## Calculated volume per atom and minimum direct gap of crystals that contain silicon

All values of volume per atom and minimum direct gap in the table refer to 13 crystals that contain silicon and were computed with Quantum ESPRESSO at the PBEsol level.

| crystal | volume per atom (Å³) | minimum direct gap (eV) |
|---|---|---|
| SiSn (I2_12_12_1) | 26.63 | 0.19 |
| Si4C (C2) | 15.39 | 0.41 |
| CrSi2 (P6_222) | 11.58 | 0.53 |
| Si2SnPbO8 (Pmmm) | 10.35 | 0.84 |
| PtSi3P2 (P1) | 16.90 | 1.17 |
| HfSi3C4 (Amm2) | 11.69 | 1.58 |
| SnSiO4 (Pmmm) | 10.13 | 1.75 |
| SiC2N4 (Pm) | 7.44 | 2.39 |
| Y3Si6N11 (P4bm) | 11.85 | 3.05 |
| SiGe2CN4O2 (P1) | 11.06 | 3.89 |
| K2SiO3 (Cmc2_1) | 16.52 | 4.00 |
| Si3GeO8 (P-4) | 15.18 | 5.18 |
| SiO2 (Cc) | 15.35 | 5.62 |

The largest volume per atom in the table is found for SiSn, at 26.63 Å³, and the smallest for SiC2N4, at 7.44 Å³. No systematic connection between the minimum direct gap and the volume per atom is apparent in these data. A mean volume per atom of 10.12 Å³ is found for the 3 crystals that contain nitrogen, against 14.97 Å³ for the remaining crystals.